### Results for crystals of space group Pm-3m that contain nitrogen: elastic constant C12, lattice parameter a and elastic constant C11

For 10 crystals of space group Pm-3m that contain nitrogen, elastic constant C12, lattice parameter a and elastic constant C11 were calculated with PBEsol in the unnamed code and are given in the table.

```
crystal,C12 (GPa),a (Å),C11 (GPa)
HfV3N4,134.1,4.2122,671
HfTi3N4,113.3,4.2975,646
HfTi3CN3,110.3,4.3147,638
Sc3TiN4,107.2,4.3912,488
Sc3NbN4,109.2,4.4202,526
Hf3CuN4,140.1,4.4524,526
Sc3ZrN4,104.6,4.4843,486
Zr3HfN4,105.4,4.5395,612
GaHg3N,52.3,4.6856,74
Y3MgN,47.1,4.8229,137
```

At the top of the range in lattice parameter a stood Y3MgN with 4.8229 Å, and at the bottom HfV3N4 with 4.2122 Å. A tendency showed between lattice parameter a and elastic constant C11: as one rose, the other mostly fell. The comparison of Zr3HfN4 with Sc3TiN4 ran the other way. With 4.5395 Å against 4.3912 Å, Zr3HfN4 had the larger lattice parameter a, yet its elastic constant C11 of 612 GPa was higher than the 488 GPa of Sc3TiN4. Crystals that contain hafnium, 5 in all, averaged 4.3633 Å in lattice parameter a, against 4.5608 Å for the remaining ones.